## Films with (110) faces: density of states near the Fermi level and mean nearest-neighbour distance

For 12 films with (110) faces, the density of states near the Fermi level and mean nearest-neighbour distance shown below come from calculations with PBE, run in Quantum ESPRESSO.

| crystal | crystal structure | film | DOS within 0.2 eV of the Fermi level (states/eV per atom) | mean nearest-neighbour distance (Å) |
|---|---|---|---|---|
| Sc2BC2(110) | – | 9 Å, Sc at the surface | 0.316 | 1.77 |
| ZnCu(110) | CsCl type | 10.5 Å | 0.363 | 2.55 |
| ZrHfN2(110) | P4/mmm | 6.8 Å | 0.378 | 2.22 |
| ScBeBC2(110) | – | 9 Å, Be at the surface | 0.433 | 1.69 |
| CoSi2(110) | fluorite | 5.7 Å | 0.484 | 2.30 |
| HfTi2N3(110) | I4/mmm | 8.7 Å | 0.488 | 2.08 |
| HfPd2(110) | I4/mmm | 9.7 Å | 0.551 | 2.73 |
| CoSi(110) | – | 10 Å, Co at the surface | 0.641 | 2.35 |
| Ag2W3(110) | – | 11 Å, Ag at the surface | 0.667 | 2.74 |
| KMg2(110) | – | 11 Å, Mg at the surface | 0.912 | 3.71 |
| WSiGe(110) | I4mm | 4.6 Å | 0.920 | 2.54 |
| AuPd(110) | P4/nmm | 8.1 Å | 1.027 | 2.79 |

As a rule, density of states near the Fermi level and mean nearest-neighbour distance rise together in this table. The tendency has exceptions, among them HfTi2N3(110) and ZnCu(110). Although the density of states near the Fermi level of HfTi2N3(110) is higher, at 0.488 states/eV per atom against 0.363 states/eV per atom, its mean nearest-neighbour distance is smaller: 2.08 Å against 2.55 Å.